## Band gap, ionisation energy and electron affinity of films with (110) faces that contain oxygen

The table lists band gap, ionisation energy and electron affinity for 13 films with (110) faces that contain oxygen. All values were calculated at the PBEsol level with GPAW 26.7.0.

```
crystal          crystal structure                     film  band gap (eV)  ionisation energy (eV)  electron affinity (eV)
Lu2Si2O7(110)                 C2/m                   10.6 Å          4.085                     6.6                     2.6
HfSiO4(110)               I4_1/amd                    4.6 Å          4.011                     7.9                     3.8
HfTiO4(110)                 I4_1md                    4.7 Å          3.841                     7.8                     4.0
ScTaO4(110)                 I4_1md                    9.5 Å          3.667                     7.7                     4.1
Zn2SiO4(110)                 I-42d                    5.0 Å          2.796                     7.6                     4.8
MoSnO4(110)                 I4_1md                    4.7 Å          2.754                     6.7                     3.9
Na2ZnGeO4(110)              C222_1                   10.9 Å          2.679                     5.5                     2.8
MgV2O6(110)                   C2/m                   13.0 Å          2.207                     7.5                     5.3
Ge2N2O(110)                 Cmc2_1                   19.7 Å          2.080                     6.6                     4.6
Cd2As2O7(110)                    –   11 Å, O at the surface          1.974                     7.3                     5.3
Cd2As2SeO6(110)                  –  11 Å, Se at the surface          1.640                     6.3                     4.7
Zn5S3O2(110)                     –   10 Å, O at the surface          1.208                     5.5                     4.3
CdO(110)               zinc blende                   10.8 Å          0.413                     5.8                     5.4
```

Crystals with a larger band gap tend to have a smaller electron affinity. MgV2O6(110) and Zn5S3O2(110) do not follow this tendency. The band gap of MgV2O6(110) is larger (2.207 eV vs. 1.208 eV), yet its electron affinity is larger than that of Zn5S3O2(110) (5.3 eV vs. 4.3 eV).

A further exception is HfTiO4(110), which has the larger band gap (3.841 eV against 2.679 eV for Na2ZnGeO4(110)), yet its electron affinity is larger than that of Na2ZnGeO4(110) (4.0 eV against 2.8 eV). Band gap is almost equal for Lu2Si2O7(110) (4.085 eV) and HfSiO4(110) (4.011 eV), whereas electron affinity is 2.6 eV and 3.8 eV respectively. Mean band gap: 1.342 eV for the 3 crystals that contain cadmium, 2.933 eV for the rest.